Using UPET with PET-OMAD-S, we obtained the density, Poisson's ratio and bulk modulus of 12 crystals of space group Pm-3m, listed below. We list the mean atomic mass for reference. It follows from the formula.

```
crystal	density (g/cm³)	Poisson's ratio	mean atomic mass (u)	bulk modulus (GPa)
Cd8CuPt3	10.301	0.436	129	88.09
Rb3AgBr4	4.016	0.330	85	21.61
La4P3S	5.354	0.361	85	79.63
Cs4ClF3	4.157	0.312	78	22.23
Ba3CdO4	6.351	0.271	74	76.72
K3AgBr4	3.617	0.288	68	17.09
Y4AsP3	4.840	0.220	65	75.11
Sc4Se3N	5.074	0.257	54	103.21
Na3LiBr4	3.321	0.248	49	21.98
Sc4AsP3	3.898	0.227	43	84.49
Mg4SeO3	3.698	0.219	28	109.19
Na8SeO3	2.525	0.260	26	37.47
```

The Poisson's ratio ranges from 0.219 for Mg4SeO3 to 0.436 for Cd8CuPt3. As a general tendency, the Poisson's ratio is higher in crystals whose mean atomic mass is higher. Compare Y4AsP3 and Na8SeO3: the mean atomic mass is higher for Y4AsP3 (65 u against 26 u), while the Poisson's ratio of Y4AsP3 is lower (0.220 against 0.260).